Listed below are the volume per atom and formation energy of 7 crystals that contain nickel. The numbers come from calculations with PBE as the method and VASP 6.6.1 as the code.

```
crystal      structure  volume per atom (Å³)  formation energy (eV/atom)
Zn3Ga4Ni7           R3                  12.4                       -0.30
Ni2Pt             Immm                  12.6                       -0.07
La2Co3Ni9P7        P-6                  12.9                       -0.72
LuZn6Ni6        P6/mmm                  13.5                       -0.28
MnNi4Ag3        I4/mmm                  13.8                        0.21
Ni3Pb2S2          R-3m                  18.4                       -0.33
Sm3NiHg10         Pmmm                  24.2                       -0.17
```

For this set of crystals, knowing the formation energy says little about the volume per atom. In the formation energy column, the top value is found for MnNi4Ag3 and the bottom value for La2Co3Ni9P7, 0.21 eV/atom and -0.72 eV/atom respectively.